This table records the minimum direct gap and ionisation energy calculated for 16 films that contain phosphorus. GPAW was used with r2SCAN throughout.

| crystal | crystal structure | film | minimum direct gap (eV) | ionisation energy (eV) |
|---|---|---|---|---|
| Ba2TlPCl2(11-20) | P-6m2 | 8.9 Å | 0.70 | 2.9 |
| Sr3P4(010) | Fdd2 | 12.9 Å | 1.14 | 3.3 |
| BaCd2P2(11-20) | P-3m1 | 6.7 Å | 0.80 | 3.9 |
| In3SbP2(010) | Imm2 | 19.3 Å | 0.63 | 4.8 |
| CdP2(010) | Pna2_1 | 8.2 Å | 1.03 | 5.0 |
| In3AsPN(11-20) | P3m1 | 6.0 Å | 0.88 | 5.2 |
| OsP2(010) | Pnnm | 8.8 Å | 0.82 | 5.4 |
| In2AsP(11-20) | P3m1 | 8.4 Å | 1.62 | 5.5 |
| Al2In2BP5(010) | Cm | 5.8 Å | 0.66 | 5.5 |
| AlIn2P2N(11-20) | P3m1 | 7.7 Å | 1.19 | 5.5 |
| AlInP2(100) | P-4m2 | 18.0 Å | 1.85 | 5.5 |
| BP(110) | zinc blende | 14.4 Å | 1.62 | 5.7 |
| B6P(0001) | R-3m | 7.9 Å | 1.50 | 5.7 |
| Al3As2P(010) | Imm2 | 11.9 Å | 1.95 | 5.7 |
| BiPO4(001) | Cmcm | 14.4 Å | 4.38 | 7.5 |
| LuPO4(110) | I4_1/amd | 9.6 Å | 5.33 | 7.8 |

The minimum direct gap ranged from 0.63 eV for In3SbP2(010) to 5.33 eV for LuPO4(110). In most cases, a larger minimum direct gap went with a higher ionisation energy. Sr3P4(010) and Al2In2BP5(010) went against this. With a minimum direct gap of 1.14 eV, Sr3P4(010) exceeded Al2In2BP5(010), at 0.66 eV, yet the ionisation energy of Sr3P4(010) was 3.3 eV and thus lower than the 5.5 eV of Al2In2BP5(010). A further exception was found for AlInP2(100) and B6P(0001): AlInP2(100) had the larger minimum direct gap (1.85 eV against 1.50 eV), yet its ionisation energy was lower than that of B6P(0001) (5.5 eV against 5.7 eV).